## Calculated Debye temperature and elastic constant C33 for crystals that contain barium

Entries: 8 crystals that contain barium. For each, Debye temperature and elastic constant C33 as calculated with PBEsol (VASP 6.6.1).

\begin{tabular}{lrrr}
\hline
crystal & structure & elastic Debye temperature (K) & C33 (GPa) \\
\hline
Ba2PI & R-3m & 177.86 & 41.34 \\
BaAsH & R3m & 219.51 & 42.90 \\
BaAgBi & P6\_3/mmc & 184.71 & 44.05 \\
Ba2CuIO2 & R-3m & 189.23 & 66.75 \\
BaClF & P4/nmm & 247.22 & 68.14 \\
BaAlSi & P-6m2 & 344.16 & 74.86 \\
Ba2AuPtAs2 & P-6m2 & 214.66 & 86.40 \\
Ba2HfTiO6 & P4mm & 513.32 & 241.53 \\
\hline
\end{tabular}

Where the elastic constant C33 is higher, the Debye temperature is mostly higher too. Ba2CuIO2 and BaAsH go against the trend. Elastic constant C33: 66.75 GPa and 42.90 GPa. Debye temperature: 189.23 K and 219.51 K, so the Debye temperature of Ba2CuIO2 is lower.